**Crystals of three elements: calculated Fermi velocity and density of states near the Fermi level**

Here we look at 10 crystals of three elements. Their Fermi velocity and density of states near the Fermi level, given in the table, come from calculations with LDA carried out in GPAW. We start from structures that had already been relaxed with PBE. The mean atomic mass is simply obtained from the formula of each crystal, not from the calculations.

```
crystal  structure  mean Fermi velocity (×10⁵ m/s)  DOS within 0.2 eV of the Fermi level (states/eV per atom)  mean atomic mass (u)
Nb2AlCo      F-43m                            2.05                                                       1.72                  67.9
Fe2CoNi     P4/mmm                            2.28                                                       1.26                  57.3
NiCuSe2       P3m1                            3.69                                                       0.98                  70.0
Ga2FeAg       Amm2                            3.24                                                       0.64                  75.8
VMoAs2       P-3m1                            3.14                                                       0.60                  74.2
TaVC2       P4/mmm                            5.11                                                       0.51                  64.0
In2AuSn      P-3m1                            9.04                                                       0.46                 136.3
WMoN2        P-3m1                            7.19                                                       0.45                  77.0
PdTeSe        P3m1                            5.70                                                       0.45                 104.3
Zn2CuAg     P4/mmm                           11.97                                                       0.25                  75.5
```

- As a rule, though not without exceptions, a higher Fermi velocity goes together with a lower density of states near the Fermi level in this table.
- A case that runs against it is NiCuSe2, whose Fermi velocity of 3.69 ×10⁵ m/s exceeds the 3.14 ×10⁵ m/s of VMoAs2, while its density of states near the Fermi level of 0.98 states/eV per atom is higher than the value for VMoAs2, 0.60 states/eV per atom.
- The density of states near the Fermi level is highest for Nb2AlCo, at 1.72 states/eV per atom, and lowest for Zn2CuAg, at 0.25 states/eV per atom.